# Table of calculated band gap, ionisation energy and electron affinity for films with (110) faces

The following table summarizes the band gap, ionisation energy and electron affinity calculated for 10 films with (110) faces, where every calculation used LAK in VASP 6.6.1. Prior to these calculations, all structures were relaxed with r2SCAN.

\begin{tabular}{lrrrrr}
\hline
crystal & crystal structure & film & band gap (eV) & ionisation energy (eV) & electron affinity (eV) \\
\hline
SnSeS(110) & Imma & 10.6 Å & 1.046 & 6.09 & 5.040 \\
BeSiAs2(110) & I-42d & 7.5 Å & 0.902 & 5.54 & 4.636 \\
BAs(110) & zinc blende & 22.0 Å & 0.723 & 5.34 & 4.615 \\
InAs(110) & zinc blende & 17.2 Å & 0.987 & 5.17 & 4.178 \\
Nb2O5(110) & C2/m & 7.3 Å & 3.219 & 7.10 & 3.884 \\
InSb(110) & zinc blende & 11.5 Å & 0.890 & 4.70 & 3.814 \\
ZnTe(110) & zinc blende & 12.8 Å & 2.271 & 5.37 & 3.097 \\
Ba2YNbO6(110) & Fm-3m & 12.0 Å & 2.681 & 5.46 & 2.776 \\
AlN(110) & zinc blende & 15.5 Å & 3.295 & 5.85 & 2.555 \\
LiCl(110) & rock salt & 3.6 Å & 5.900 & 7.49 & 1.591 \\
\hline
\end{tabular}

A larger band gap is mostly found in crystals whose ionisation energy is also higher. For SnSeS(110) and Ba2YNbO6(110) the tendency does not hold. With 6.09 eV, the ionisation energy of SnSeS(110) is higher than the 5.46 eV of Ba2YNbO6(110), yet its band gap, 1.046 eV, is smaller than 2.681 eV. Among the crystals in the table, LiCl(110) has the highest ionisation energy (7.49 eV), whereas InSb(110) has the lowest (4.70 eV).